# Results for films that contain phosphorus: electron affinity and band gap

The following 7 films that contain phosphorus were calculated with revTPSS in VASP, and the table gives their electron affinity and band gap. Structures were taken from a prior relaxation with PBE.

```
crystal           crystal structure    film  electron affinity (eV)  band gap (eV)
Al4SbAs2P(11-20)                R3m  10.2 Å                     4.6           0.51
Al5AsP4(100)                    I-4  17.6 Å                     4.6           0.61
Al2AsP(11-20)                   R3m   9.9 Å                     4.7           0.89
InP(110)                zinc blende  12.6 Å                     4.1           1.13
MgSnP2(110)                   I-42d   8.4 Å                     4.3           1.19
AlIn2AsP2(11-20)               P3m1   8.3 Å                     3.9           1.40
GaInP2(100)                  Pmn2_1   8.1 Å                     3.7           1.80
```

A larger electron affinity mostly goes with a smaller band gap in this set. A counterexample is Al2AsP(11-20) against Al4SbAs2P(11-20): its electron affinity is larger (4.7 eV against 4.6 eV), but its band gap of 0.89 eV is larger than the 0.51 eV of Al4SbAs2P(11-20). Splitting the table by whether the crystals contain indium gives mean band gaps of 1.44 eV for those 3 crystals and 0.80 eV for the others. The band gap ranges from 0.51 eV for Al4SbAs2P(11-20) to 1.80 eV for GaInP2(100).